Calculated volume per atom, minimum direct gap and density for crystals of three elements

For 8 crystals of three elements, the volume per atom, minimum direct gap and density were calculated with r2SCAN. The calculations were done in GPAW. The table shows the results. The mean atomic mass is not a calculated result. It follows directly from the chemical formula.

\begin{tabular}{lrrrrr}
\hline
crystal & structure & volume per atom (Å³) & mean atomic mass (u) & minimum direct gap (eV) & density (g/cm³) \\
\hline
CsAlO2 & Fd-3m & 16.921 & 48 & 5.3 & 4.71 \\
ScGaO3 & R32 & 10.742 & 33 & 4.6 & 5.03 \\
HfSiO4 & P-42\_1m & 10.119 & 45 & 3.7 & 7.40 \\
ZnGeO3 & R-3 & 9.877 & 37 & 3.3 & 6.25 \\
Al2HgS4 & I-4 & 22.873 & 55 & 2.6 & 3.97 \\
Zn4Te3Se & P-43m & 26.830 & 90 & 1.6 & 5.60 \\
InAlSb2 & P-4m2 & 32.062 & 96 & 1.0 & 4.99 \\
YSc4N5 & Immm & 12.051 & 34 & 0.9 & 4.67 \\
\hline
\end{tabular}

The columns for mean atomic mass and volume per atom show a trend. The volume per atom mostly increases as the mean atomic mass increases. One exception can be seen when HfSiO4 is compared with YSc4N5. HfSiO4 has the higher mean atomic mass, 45 u against 34 u. But its volume per atom is smaller, 10.119 Å³ against 12.051 Å³. Likewise, ZnGeO3 and ScGaO3 go against the tendency. The mean atomic mass is higher for ZnGeO3 (37 u) than for ScGaO3 (33 u). The volume per atom of ZnGeO3 (9.877 Å³) is nevertheless smaller than that of ScGaO3 (10.742 Å³).